Calculations with LDA in GPAW 26.7.0 provide the densities of states near the Fermi level of the 8 crystals of space group P4/mmm compiled below. Structural relaxation preceded the calculations and was carried out with r2SCAN. Mean atomic masses were determined from the formulas and are not computed results.

| crystal | mean atomic mass (u) | DOS within 0.2 eV of the Fermi level (states/eV per atom) |
|---|---|---|
| CsLaGe2O6 | 51.31 | 0.14 |
| LaGa5Ir | 97.11 | 0.32 |
| Cd4Te3Se | 113.93 | 0.46 |
| InCu2Au | 109.72 | 0.28 |
| WGeO4 | 53.41 | 0.54 |
| TaPb2BiO6 | 90.03 | 0.19 |
| Ta2WMo3 | 138.93 | 0.48 |
| In2AsP | 83.88 | 0.60 |

Among the entries, the highest density of states near the Fermi level belongs to In2AsP, at 0.60 states/eV per atom, and the lowest to CsLaGe2O6, at 0.14 states/eV per atom. In this set, mean atomic mass and density of states near the Fermi level do not appear to be related in any clear way.